The volume per atom, minimum direct gap, density and formation energy of 6 crystals of space group P-3m1 were computed in VASP at the optB88-vdW level and are listed here.

```
crystal    volume per atom (Å³)  minimum direct gap (eV)  density (g/cm³)  formation energy (eV/atom)
MgBe2P2                  14.352                     2.89            2.413                     -0.5760
CaBe2P2                  15.970                     1.52            2.497                     -0.8610
Ga2TeSe                  28.400                     0.26            5.058                     -0.4379
CdPb2SeS2                25.596                     0.81            7.243                     -0.6377
Pb3SeS2                  27.712                     0.46            7.637                     -0.6907
HgPb2SeS2                25.947                     0.72            8.086                     -0.4469
```

There is no exception: the minimum direct gap and the volume per atom put the crystals in opposite order. The volume per atom ranges from 14.352 Å³ for MgBe2P2 to 28.400 Å³ for Ga2TeSe. The 3 crystals that contain lead have a mean volume per atom of 26.418 Å³, the others one of 19.574 Å³.